Each of the 17 crystals of space group R-3m that contain carbon in the table was calculated with MACE-MPA-0 in MACE, and the columns give the shear modulus and Debye temperature that came out.

```
crystal    shear modulus (GPa)  elastic Debye temperature (K)
Hf4WC5                  203.06                            564
TaNb3C4                 187.11                            662
Hf2Ti2C3N               183.81                            655
TiCrC2                  167.69                            859
Nb2V2MoC5               165.23                            733
Hf5CN4                  150.38                            485
ScAl2CNO                118.25                            860
Ti2CO                   117.74                            737
Hf2CO                   110.13                            418
Hf5Al2C3                107.79                            425
Zr2CO                   101.30                            547
Zr5Al2C3                 98.99                            550
NbAlC2                   92.55                            618
Hf5CO4                   87.33                            372
Hf5P4C                   82.05                            366
BaCaC2O6                 20.23                            335
K2SrC2O6                 19.68                            355
```

If you compare two crystals from the table, the one with the higher shear modulus usually also has the higher Debye temperature. Compare Hf4WC5 with ScAl2CNO. Although Hf4WC5 has a higher shear modulus (203.06 GPa versus 118.25 GPa), its Debye temperature is lower (564 K versus 860 K).